# The minimum optical phonon frequency, maximum zone-centre phonon frequency without LO shift and formation energy of crystals of three elements

We calculated the minimum optical phonon frequency, maximum zone-centre phonon frequency without LO shift and formation energy of 6 crystals of three elements using MACE-MPA-0 as implemented in MACE. The table below collects the values.

```
crystal	structure	min. optical phonon at Γ (cm⁻¹)	max. phonon at Γ, no LO shift (cm⁻¹)	formation energy (eV/atom)
KNbO3	P4mm	-96	627	-2.6014
Fe9NiSn2	Cmmm	59	234	0.1061
ThCo2As2	P4/nmm	71	254	-0.7937
ZnCu3O4	Imm2	78	460	-0.7745
HfSiO4	P-4m2	99	756	-2.8023
Fe3CoNi8	C2/m	128	274	-0.0782
```

The formation energy ranged from -2.8023 eV/atom for HfSiO4 to 0.1061 eV/atom for Fe9NiSn2. Crystals with a higher maximum zone-centre phonon frequency without LO shift mostly had a lower formation energy. One exception was ZnCu3O4 compared with ThCo2As2. Its maximum zone-centre phonon frequency without LO shift was higher, at 460 cm⁻¹ versus 254 cm⁻¹, but its formation energy, at -0.7745 eV/atom, was higher than the -0.7937 eV/atom of ThCo2As2.

Where the table listed a negative phonon frequency, it was recording an imaginary one. Any imaginary frequency meant that the structure, as arranged here, was not stable.